I calculated the work function and density of states near the Fermi level of 16 films with (11-20) faces with PBE, using SIESTA 5.4.2, and collected the results in the table below. All structures come from an earlier relaxation with PBEsol, and I used them as they were.

```
crystal            crystal structure                    film  work function (eV)  DOS within 0.2 eV of the Fermi level (states/eV per atom)
MoP(11-20)                   WC type                  11.2 Å               4.457                                                      0.726
TiAl2Ni3(11-20)                P-3m1                   6.1 Å               4.312                                                      0.621
Co2Ni2Pt(11-20)                  R3m                   6.4 Å               4.245                                                      1.373
TaWN2(11-20)                   P-6m2                   5.8 Å               4.122                                                      0.580
CoNiCu(11-20)                   P3m1                   3.7 Å               3.981                                                      1.260
TaSiC2(11-20)                   P3m1                   8.0 Å               3.930                                                      0.245
MoC(11-20)                   WC type                   7.2 Å               3.887                                                      0.447
ZrMoP2(11-20)                  P-6m2                   6.6 Å               3.670                                                      0.710
SnPb(11-20)                     R-3m                   6.8 Å               3.624                                                      0.402
TaWC(11-20)                     P3m1                   6.1 Å               3.615                                                      0.705
NbVN2(11-20)                    P3m1                   4.6 Å               3.403                                                      0.469
Li3GaIn(11-20)                   R3m                   4.5 Å               3.115                                                      0.328
Ca2MgAgSi2(11-20)                  –  9 Å, Ag at the surface               3.092                                                      0.408
TiMoC(11-20)                    P3m1                   7.5 Å               3.031                                                      0.762
TiTaSi2(11-20)                 P-6m2                   5.8 Å               3.014                                                      0.757
ZrHf(11-20)                  WC type                  11.1 Å               2.557                                                      0.963
```

The density of states near the Fermi level and the work function do not follow each other in any clear way here.